Calculated density, mean nearest-neighbour distance and minimum direct gap for crystals of space group P3m1

The table lists the density, mean nearest-neighbour distance and minimum direct gap of 11 crystals of space group P3m1, calculated with PBE+D3 in SIESTA. The mean atomic mass needs no calculation, since it follows from each formula.

\begin{tabular}{lrrrr}
\hline
crystal & density (g/cm³) & mean atomic mass (u) & mean nearest-neighbour distance (Å) & minimum direct gap (eV) \\
\hline
AlGa2InP4 & 3.8 & 51 & 2.41 & 0.875 \\
Zn3In2S6 & 4.4 & 56 & 2.38 & 0.200 \\
Ga3AlAs4 & 4.7 & 67 & 2.49 & 0.507 \\
SnSeS & 5.2 & 77 & 2.68 & 0.828 \\
Zn3CdSe4 & 5.3 & 78 & 2.49 & 0.996 \\
MgCd3Te4 & 5.3 & 109 & 2.80 & 1.184 \\
ZnCdSe2 & 5.5 & 84 & 2.50 & 0.940 \\
CdI2 & 5.6 & 122 & 3.02 & 2.507 \\
AlIn2N3 & 5.8 & 50 & 2.03 & 0.243 \\
GaInN2 & 6.3 & 53 & 2.02 & 0.247 \\
AgAuIBr & 7.6 & 128 & 2.83 & 0.215 \\
\hline
\end{tabular}

In general, the mean nearest-neighbour distance increases with the mean atomic mass, though not in every case. The trend does not always hold. Zn3In2S6 has a higher mean atomic mass than AlGa2InP4 (56 u against 51 u), yet its mean nearest-neighbour distance is smaller: 2.38 Å compared with 2.41 Å.